Summary of mean nearest-neighbour distances for crystals that contain iron

The table below lists the mean nearest-neighbour distances of 18 crystals that contain iron, as calculated with r2SCAN in VASP. The mean atomic mass is not a calculated result. It follows directly from the chemical formula.

```
crystal,mean atomic mass (u),mean nearest-neighbour distance (Å)
La2AlFeO6 (C2/m),45.7,2.014
LaAl2FeO6 (Fm-3m),34.5,2.007
GaFe3 (Cu3Au type),59.3,2.574
FeCo2Ge (Heusler),61.6,2.470
MgFeO2 (C2/m),28.0,2.081
FeRh (CsCl type),79.4,2.591
CaNbFePbO6 (F-43m),49.2,2.141
Fe2MoB4 (Immm),35.8,1.950
FeW (Cmmm),119.8,2.612
TiInFeCo (F-43m),69.4,2.603
ZrFe2Sn (Heusler),80.4,2.684
CaFePF (P4/nmm),36.5,2.252
TiFe2O4 (spinel),31.9,1.918
Nb4FeSi (P4/mcc),75.9,2.564
CaFeBrO2 (C2/m),41.6,2.212
FeRh2O4 (spinel),46.5,2.003
Fe2TeS6 (P4_2/mnm),48.0,2.278
ZrFeCo (Imma),68.7,2.588
```

As a rule, though not without exceptions, the crystals with the larger mean nearest-neighbour distance are also those with the higher mean atomic mass. The tendency is not followed by MgFeO2 and Fe2MoB4. Here MgFeO2 has the larger mean nearest-neighbour distance, 2.081 Å compared with 1.950 Å, while its mean atomic mass of 28.0 u is lower than the value of 35.8 u for Fe2MoB4. The mean nearest-neighbour distance ranges from 1.918 Å for TiFe2O4 to 2.684 Å for ZrFe2Sn.